**Data set on crystals that contain yttrium, with band gap and elastic constant C13**

For 9 crystals that contain yttrium, band gap and elastic constant C13 were calculated with PBEsol in VASP 6.6.1 and are given in the table.

| crystal | band gap (eV) | C13 (GPa) |
|---|---|---|
| Y2ScAlN4 (P-42m) | 0.8 | 128.12 |
| YGaN2 (P-6m2) | 0.0 | 83.47 |
| YBiO3 (P-3m1) | 2.0 | 102.23 |
| Y2GaAg (P4/mmm) | 0.0 | 60.81 |
| LiYS2 (R-3m) | 1.7 | 25.39 |
| YInO3 (R3c) | 2.7 | 103.55 |
| KYMgN2 (P-4m2) | 1.1 | 7.71 |
| YSc2InN4 (P4mm) | 0.3 | 116.91 |
| Y2Sc2O (P4/mmm) | 0.0 | 60.75 |

Across these crystals, the band gap showed no clear dependence on the elastic constant C13. The 3 crystals that contain scandium had a mean elastic constant C13 of 101.93 GPa, the others one of 63.86 GPa. Of the crystals listed, Y2ScAlN4 had the highest elastic constant C13, 128.12 GPa, and KYMgN2 the lowest elastic constant C13, 7.71 GPa.

PBEsol band gaps tend to be smaller than the measured ones.